The values in the table were obtained from HSE06 calculations in VASP and cover the band gaps of 14 crystals of space group R-3m that contain aluminium. All structures used here had first been relaxed with r2SCAN. The mean atomic mass was derived from the formula of each crystal rather than calculated.

| crystal | band gap (eV) | mean atomic mass (u) |
|---|---|---|
| Al | 0.00 | 26.98 |
| Ta2Al3Cu | 0.00 | 84.40 |
| Al6O | 0.00 | 25.41 |
| ZrAl2B6 | 0.00 | 23.34 |
| ScAl2GeNO | 0.00 | 33.59 |
| Zr2AlB6 | 0.00 | 30.48 |
| ScAl2CNO | 1.10 | 23.49 |
| AlAgSe2 | 1.80 | 73.20 |
| ScAlN2 | 1.91 | 24.99 |
| AlAgS2 | 2.64 | 49.74 |
| AlAgO2 | 2.83 | 41.71 |
| AlCuO2 | 3.50 | 30.63 |
| Sc3AlCd2O8 | 4.08 | 36.76 |
| Sc3Zn2AlO8 | 5.03 | 30.04 |

Along the series AlAgO2 2.83 eV, AlAgS2 2.64 eV, AlAgSe2 1.80 eV, in which one element moved down its group while the rest stayed the same, every step lowered the band gap. The mean atomic mass did not follow the band gap in any clear way across these crystals. Whether all of these crystals can be made was not settled by these calculations. Some of them exist only on paper.